# Results for sheets that contain oxygen: effective electron mass and minimum direct gap

We calculated the effective electron mass and minimum direct gap of 7 sheets that contain oxygen with PBE, running Quantum ESPRESSO, and the values are set out in the table below.

```
crystal,electron mass (mₑ),minimum direct gap (eV)
HfO2,1.51,5.143
BaGeO2,1.20,2.213
SrGeO2,1.17,2.509
PtO2,1.57,2.150
SrSnO2,1.11,1.053
SnPbO2,0.50,2.451
GePbO2,0.75,2.850
```

The largest effective electron mass in the table was that of PtO2, 1.57 mₑ, and the smallest was that of SnPbO2, 0.50 mₑ. No clear relation between the minimum direct gap and the effective electron mass appeared in this table.